Calculations with PBEsol in GPAW gave the maximum gap near the Fermi level and outward shift of the neighbours of the 12 point defects in crystals that contain sodium shown below.

```
crystal     crystal structure                                                                       defect  max. gap near the Fermi level (eV)  mean outward shift of neighbours (Å)
NaLiCl2                P4/mmm                                                 Li vacancy, cell of 31 atoms                               5.615                                  0.22
Na2MgC2O6                 R-3                                                 Mg vacancy, cell of 43 atoms                               4.669                                  0.22
NaCl                rock salt                                                 Cl vacancy, cell of 31 atoms                               3.901                                  0.00
NaH                 rock salt                                                 Na vacancy, cell of 53 atoms                               3.618                                  0.17
Na2S             antifluorite                                                 Na vacancy, cell of 47 atoms                               2.444                                  0.18
Na3CaLuSe4              P-43m                                          Na-on-Lu antisite, cell of 36 atoms                               2.347                                  0.43
BaNa2S2                 P-3m1                                                  S vacancy, cell of 29 atoms                               1.792                                  0.01
NaS                  P6_3/mmc                                   Na vacancy (site 2 of 2), cell of 31 atoms                               1.199                                  0.00
Na3As                P6_3/mmc                                          Na-on-As antisite, cell of 24 atoms                               0.762                                  0.15
Na2Te            antifluorite                                          Na-on-Te antisite, cell of 24 atoms                               0.640                                  0.16
Na2MgZnAs2              P-4m2          Na vacancy, −2% biaxial strain in the (001) plane, cell of 23 atoms                               0.627                                 -0.05
Na2PdC2                 P-3m1  Pd-on-Na antisite, −2% biaxial strain in the (0001) plane, cell of 30 atoms                               0.395                                 -0.33
```

Crystals with a larger maximum gap near the Fermi level tend to have a larger outward shift of the neighbours as well. The Cl vacancy in NaCl and the Na-on-Te antisite in Na2Te depart from this. The Cl vacancy in NaCl has the larger maximum gap near the Fermi level (3.901 eV against 0.640 eV), yet its outward shift of the neighbours is smaller (0.00 Å against 0.16 Å). The Na vacancy in NaH and the Na-on-Lu antisite in Na3CaLuSe4 form a further exception. Although the Na vacancy in NaH has a larger maximum gap near the Fermi level (3.618 eV, compared with 2.347 eV for the Na-on-Lu antisite in Na3CaLuSe4), its outward shift of the neighbours is smaller: 0.17 Å, compared with 0.43 Å. The maximum gap near the Fermi level ranges from 0.395 eV for the Pd-on-Na antisite in Na2PdC2 to 5.615 eV for the Li vacancy in NaLiCl2.